**A table of band gap and mean nearest-neighbour distance for crystals that contain aluminium**

For 12 crystals that contain aluminium, we calculate the band gap and mean nearest-neighbour distance with PBEsol, running the calculations in VASP 6.6.1, and collect the results in the table below.

| crystal | structure | band gap (eV) | mean nearest-neighbour distance (Å) |
|---|---|---|---|
| Al3GaTe2Se2 | C2 | 0.00 | 2.6355 |
| Al5Co3Cu4 | Cmm2 | 0.00 | 2.3424 |
| Al3NiPtRh | P3m1 | 0.00 | 2.5282 |
| ZrAl2 | cubic Laves | 0.00 | 2.7922 |
| LuAl3C3 | P6_3/mmc | 0.00 | 2.0807 |
| AlIn2Sb3 | C222 | 0.21 | 2.7285 |
| GaAl3As4 | P3m1 | 1.05 | 2.4557 |
| Al3InS6 | Cm | 1.38 | 2.2995 |
| AlBiO3 | I4/mcm | 1.51 | 2.0110 |
| Sc3AlIn2N6 | P31m | 1.62 | 2.0183 |
| ScAl2InN4 | I-42m | 2.57 | 1.9681 |
| AlH3 | Fd-3m | 2.96 | 1.7201 |

Sort the crystals by mean nearest-neighbour distance, and their band gaps mostly run the other way. Compare AlIn2Sb3 with Al5Co3Cu4. The mean nearest-neighbour distance is larger for AlIn2Sb3, 2.7285 Å against 2.3424 Å, and still the band gap of AlIn2Sb3 is larger: 0.21 eV against 0.00 eV. A further counterexample comes from GaAl3As4 and LuAl3C3. GaAl3As4 carries the larger mean nearest-neighbour distance (2.4557 Å against 2.0807 Å), and still its band gap comes out larger, at 1.05 eV compared with 0.00 eV for LuAl3C3.